**Surface energy, mean nearest-neighbour distance and work function of films with (001) faces that contain sulfur**

We list 8 films with (001) faces that contain sulfur in the table below. Each row shows the surface energy, mean nearest-neighbour distance and work function of one crystal. These values were computed with PBE in the unnamed code.

| crystal | crystal structure | film | surface energy (J/m²) | mean nearest-neighbour distance (Å) | work function (eV) |
|---|---|---|---|---|---|
| RuS2(001) | Pnnm | 3.6 Å | 0.897 | 2.2094 | 5.33 |
| NbPS(001) | Immm | 18.0 Å | 1.168 | 2.4688 | 5.13 |
| GaMo4S8(001) | F-43m | 14.7 Å | 0.369 | 2.3291 | 5.05 |
| CoMo2S4(001) | C2/m | 16.1 Å | 1.905 | 2.2822 | 5.03 |
| S(001) | Cmmm | 7.7 Å | 0.028 | 2.3643 | 4.73 |
| TaTeS(001) | F-43m | 16.0 Å | 0.244 | 2.5668 | 4.65 |
| Pb3Se2S(001) | Immm | 6.5 Å | 0.496 | 2.9751 | 4.48 |
| YbS(001) | rock salt | 11.3 Å | 0.544 | 2.7505 | 2.63 |

In most cases, the crystal with the larger work function has the smaller mean nearest-neighbour distance. NbPS(001) and CoMo2S4(001) form an exception. NbPS(001) has the larger work function of the two, with 5.13 eV against 5.03 eV. Its mean nearest-neighbour distance, however, is larger, with 2.4688 Å against 2.2822 Å. No crystal in the table has a mean nearest-neighbour distance above that of Pb3Se2S(001), which is 2.9751 Å. None has a mean nearest-neighbour distance below that of RuS2(001), which is 2.2094 Å.